# Computed effective electron mass and minimum direct gap of crystals that contain indium

For each of 8 crystals that contain indium, the table gives the effective electron mass and minimum direct gap as calculated with PBE in GPAW. The crystal structures used here had been relaxed beforehand with PBEsol.

```
crystal     structure  electron mass (mₑ)  minimum direct gap (eV)
Ga3InCd2O8       R-3m               0.180                     1.45
ScInCu2O4        P2/m               0.648                     1.43
AlGaIn4P6          Cm               0.097                     1.06
InCuCl4          R-3m               0.603                     1.02
Ga3InO6            Cm               0.221                     1.88
InCuO2           R-3m               0.498                     0.78
AlGa2In2N5       Imm2               0.126                     0.96
ScInO3            R3c               0.398                     2.88
```

The effective electron mass is largest for ScInCu2O4 (0.648 mₑ) and smallest for AlGaIn4P6 (0.097 mₑ). There is no clear trend linking the effective electron mass to the minimum direct gap in these results. The 4 crystals that contain gallium have a mean effective electron mass of 0.156 mₑ, the others a mean of 0.537 mₑ.